**The minimum direct gaps of crystals that contain germanium**

The calculations cover 14 crystals that contain germanium. They were run with LDA in SIESTA. The table collects the resulting minimum direct gaps. Structure relaxation was done separately, with r2SCAN+rVV10. Note the difference in origin: the mean atomic mass is set by the formula, while the other values are calculated.

```
crystal,structure,minimum direct gap (eV),mean atomic mass (u)
Sc2Ge2Te5,P-3m1,0.804,97
GeBiSbTe4,C2/m,0.485,131
Sc2Ge2Se5,P-3m1,0.810,70
GeSnS3,P2_1/c,1.548,58
GeSnPb2F8,P4mm,3.435,63
GePb5O8,P-1,2.239,88
GeSe,Pnma,0.812,76
TiGeO3,R-3,1.440,34
GeC,P6_3/mmc,0.426,42
GeSb2Te3Se,Pm,0.345,111
Mg2ZnGe3O6,Pm,1.780,36
Ca2GeSnF8,P4mm,3.722,35
GeBi3SbTe7,P3m1,0.475,143
GeH4,P2_12_12_1,5.581,15
```

Crystals with a higher mean atomic mass mostly have a smaller minimum direct gap. This is a tendency, not a strict rule. Compare GePb5O8 with GeC. The mean atomic mass of GePb5O8 is higher, 88 u against 42 u. But the minimum direct gap of GePb5O8 is larger, 2.239 eV against 0.426 eV. The range of the minimum direct gap runs from 0.345 eV for GeSb2Te3Se to 5.581 eV for GeH4.